Calculated values of elastic constant C11, volume per atom and density for 13 crystals that contain manganese follow. All runs used SevenNet-l3i5 in SevenNet.

```
crystal      structure  C11 (GPa)  volume per atom (Å³)  density (g/cm³)
Mn4N             Pm-3m        402                 10.49              7.4
MnNi2           I4/mmm        355                 10.63              9.0
Mn2CoO3          P-3m1        209                 10.91              5.5
MnCoP            P-62m        242                 11.27              7.1
Mn2Sb2O7         Fd-3m        307                 11.73              6.0
Mn2Ni4HgSi        R-3m        177                 12.72              9.4
Mn2Cu2AsP         P4mm        139                 13.02              7.3
MnCo2Sb        Heusler        160                 13.66              8.9
MnZn3       Cu3Au type        115                 13.99              7.4
MnS          rock salt        120                 16.78              4.3
MnPd2Sb        Heusler        104                 16.94              9.5
Mn2AgAuAs2       P-4m2         99                 17.58              8.9
MnZnTeO           P3m1         73                 21.07              5.2
```

The elastic constant C11 is highest for Mn4N (402 GPa) and lowest for MnZnTeO (73 GPa). Crystals with a higher elastic constant C11 mostly have a smaller volume per atom. Compare Mn2Sb2O7 and Mn2CoO3: the elastic constant C11 is 307 GPa against 209 GPa, the volume per atom 11.73 Å³ against 10.91 Å³, so Mn2Sb2O7 combines a higher elastic constant C11 with a volume per atom that is larger.

The calculations say nothing about whether all of these crystals can be made. Some have been described only on paper.